## Young's modulus, longitudinal speed of sound and band gap of crystals that contain caesium

The table below lists the Young's modulus, longitudinal speed of sound and band gap of 7 crystals that contain caesium, all of which I calculated with rev-vdW-DF2 in CP2K 2026.2.

\begin{tabular}{lrrr}
\hline
crystal & Young's modulus (GPa) & longitudinal speed of sound (km/s) & band gap (eV) \\
\hline
CsSr4 (R-3m) & 13 & 2.40 & 0.0 \\
CsF (rock salt) & 31 & 2.97 & 5.2 \\
CsSrBr2Cl (Pm) & 24 & 3.06 & 4.2 \\
CsSrBrCl2 (P4mm) & 24 & 3.16 & 4.5 \\
CsCdBr3 (cubic perovskite) & 36 & 3.17 & 0.6 \\
CsRbCd2Br6 (Fm-3m) & 35 & 3.21 & 0.6 \\
CsRbNaScF6 (P4/nmm) & 63 & 4.32 & 7.0 \\
\hline
\end{tabular}

- On the whole, the Young's modulus is higher where the longitudinal speed of sound is higher.
- The tendency does not hold for CsSrBrCl2 and CsF: with 3.16 km/s the longitudinal speed of sound of CsSrBrCl2 is higher than the 2.97 km/s of CsF, while the Young's modulus of CsSrBrCl2, 24 GPa, is lower than that of CsF, 31 GPa.
- I find the highest Young's modulus for CsRbNaScF6 and the lowest for CsSr4, at 63 GPa and 13 GPa respectively.
- The 3 crystals that contain strontium have a mean Young's modulus of 20 GPa. The others average 41 GPa.